Calculations with PET-MAD-S 1.6 in UPET were carried out for 8 point defects in crystals that contain antimony, and the resulting distance to the site's neighbours and change in volume per atom are tabulated below.

```
crystal      crystal structure                      defect  mean distance to neighbours (Å)  change in volume (%)
Al2GaIn3Sb6              P-4m2  Sn-doped, cell of 24 atoms                           2.8366                  0.37
Ga4In2Sb5As                 Pm                      20% Sn                           2.7328                 -0.32
Mg3Sb2                   P-3m1  In-doped, cell of 30 atoms                           3.0369                  0.72
AlSb               zinc blende                    6.25% Te                           2.7685                  0.04
GaIn3Sb4                    Cm                       25% S                           2.6277                 -4.70
Ti3Sb                    Pm-3n  Bi-doped, cell of 32 atoms                           2.9609                  0.64
GaInSb2                    R3m                    6.25% Te                           2.9071                  0.61
AlInSbN                    R3m  Ge-doped, cell of 28 atoms                           2.4798                 -2.31
```

As a rule, though not without exceptions, the distance to the site's neighbours is larger for those crystals whose change in volume per atom is larger. An exception to this is found in Ge-doped AlInSbN and GaIn3Sb4 with 25% S. The change in volume per atom of Ge-doped AlInSbN is larger (-2.31 % against -4.70 %), yet its distance to the site's neighbours is smaller, at 2.4798 Å compared with 2.6277 Å. If the crystals that contain indium are taken separately, 5 in number, their mean change in volume per atom is found to be -1.27 %, compared with 0.47 % for the remainder. The change in volume per atom ranges from -4.70 % for GaIn3Sb4 with 25% S to 0.72 % for In-doped Mg3Sb2.